### Calculated mean nearest-neighbour distance, electron affinity and minimum direct gap of films that contain oxygen

Listed below are 17 films that contain oxygen, each with its mean nearest-neighbour distance, electron affinity and minimum direct gap as calculated with LDA in CP2K.

| crystal | crystal structure | film | mean nearest-neighbour distance (Å) | electron affinity (eV) | minimum direct gap (eV) |
|---|---|---|---|---|---|
| La2O3(0001) | P-3m1 | 12.1 Å | 2.405 | 1.9 | 4.00 |
| MgZnO2(110) | – | 8 Å, Zn at the surface | 2.096 | 3.5 | 2.66 |
| Mg2ZnSnO4(110) | – | 8 Å, Sn at the surface | 2.094 | 2.9 | 2.61 |
| Y2O3(0001) | R-3c | 5.0 Å | 2.078 | 1.5 | 2.59 |
| Ag2O(111) | Pn-3m | 10.9 Å | 2.026 | 5.0 | 0.38 |
| Zn5Cd3Sn2O10(11-20) | – | 8 Å, Sn at the surface | 1.970 | 4.3 | 1.41 |
| TiSnO4(010) | Cmmm | 10.0 Å | 1.943 | 5.9 | 1.56 |
| LaAlO3(100) | I4/mcm | 5.4 Å | 1.926 | 2.4 | 3.82 |
| Cu6Ag2SO3(0001) | – | 12 Å, S at the surface | 1.909 | 4.4 | 0.98 |
| ZnO(110) | zinc blende | 9.7 Å | 1.906 | 5.1 | 1.16 |
| MgO(110) | zinc blende | 6.4 Å | 1.905 | 3.0 | 2.87 |
| ZrTiO4(001) | P2/c | 5.2 Å | 1.895 | 3.4 | 2.93 |
| Ga2O3(0001) | R-3c | 6.7 Å | 1.859 | 4.4 | 3.15 |
| Al5InO9(0001) | – | 13 Å, In at the surface | 1.835 | 2.8 | 2.23 |
| AlCoO3(0001) | R-3 | 8.6 Å | 1.797 | 5.3 | 1.26 |
| Al2O3(100) | C2/m | 17.4 Å | 1.772 | 2.5 | 4.77 |
| NaNO2(010) | Imm2 | 10.8 Å | 1.525 | 4.5 | 1.97 |

Between Y2O3(0001) and TiSnO4(010) lies the full spread in electron affinity, from 1.5 eV to 5.9 eV. Broadly, the electron affinity and the minimum direct gap move in opposite directions, with some exceptions. Against this tendency, Ga2O3(0001) has a larger electron affinity than Al5InO9(0001) (4.4 eV against 2.8 eV) but a larger minimum direct gap (3.15 eV against 2.23 eV).